The following table summarises formation energy, maximum atomic spin moment and volume per atom for 15 crystals that contain magnesium. The values were computed in VASP at the PBE level.

| crystal | formation energy (eV/atom) | max. spin moment of an atom (μB) | volume per atom (Å³) |
|---|---|---|---|
| Mg7Nb4V2 (R-3m) | 0.439 | 0.00 | 18.5 |
| Mg10Ni3Rh (P6_3/mmc) | -0.168 | 0.00 | 18.0 |
| LaMgCr5 (Pnma) | 0.417 | 2.01 | 17.5 |
| Mg2Co (CdI2 type) | 0.233 | 1.34 | 17.2 |
| Mg3GaFe2 (Fd-3m) | -0.052 | 2.31 | 17.1 |
| Li5Mg7Fe4 (R3m) | 0.230 | 2.63 | 17.1 |
| MgMnGe4 (I4/mcm) | -0.034 | 0.45 | 17.0 |
| Mg6VMn6 (C222) | 0.368 | 2.91 | 16.9 |
| MgAl4Cd12Fe12 (I-43m) | 0.177 | 2.37 | 16.6 |
| Mg3TiNi2 (Fd-3m) | -0.264 | 0.00 | 16.3 |
| Mg5Mn12Ga12 (I-43m) | -0.014 | 3.13 | 15.4 |
| MgMn6Al3As3 (P-6m2) | -0.196 | 2.17 | 14.4 |
| MgCu2O3 (P3m1) | -1.147 | 0.26 | 11.9 |
| MgCdNi4O8 (I-4m2) | -1.079 | 0.77 | 10.7 |
| MgFeNi2B2 (C222) | -0.282 | 1.42 | 10.2 |

Of the crystals listed, Mg7Nb4V2 has the largest volume per atom, at 18.5 Å³, and MgFeNi2B2 the smallest, at 10.2 Å³. A general tendency is seen: as the formation energy becomes higher, the volume per atom mostly becomes larger too. One departure from this is found for Mg6VMn6 compared with Mg10Ni3Rh. The formation energy is higher for Mg6VMn6 (0.368 eV/atom against -0.168 eV/atom), but the volume per atom is smaller (16.9 Å³ against 18.0 Å³). Averaged over the 4 crystals that contain nickel, the volume per atom is 13.8 Å³. For the remaining crystals the average is 16.3 Å³.